Results for crystals of space group I4mm: mean nearest-neighbour distance, formation energy and density

Calculations with SevenNet-0+D3(BJ) in SevenNet 0.13.0 yield the mean nearest-neighbour distance, formation energy and density for 6 crystals of space group I4mm. These values make up the table.

```
crystal       mean nearest-neighbour distance (Å)  formation energy (eV/atom)  density (g/cm³)
BaLaScO4                                   2.1941                       -3.36              6.0
BaSrTi2O6                                  2.0859                       -3.24              5.5
BaTi2PbO6                                  2.0471                       -2.82              6.8
MgSnO2                                     2.0591                       -1.84              4.3
Ca4SbAsO                                   2.5921                       -1.77              3.8
Cs2AlInBrCl5                               2.7191                       -1.76              3.5
```

Where the density is higher, the formation energy is usually lower. One exception is BaTi2PbO6. Its density of 6.8 g/cm³ exceeds the 6.0 g/cm³ of BaLaScO4, but its formation energy (-2.82 eV/atom) is higher than that of BaLaScO4 (-3.36 eV/atom).

The 3 crystals that contain barium have a mean formation energy of -3.14 eV/atom. The others average -1.79 eV/atom. Of all crystals in the table, Cs2AlInBrCl5 has the highest formation energy, at -1.76 eV/atom. The lowest formation energy belongs to BaLaScO4, at -3.36 eV/atom.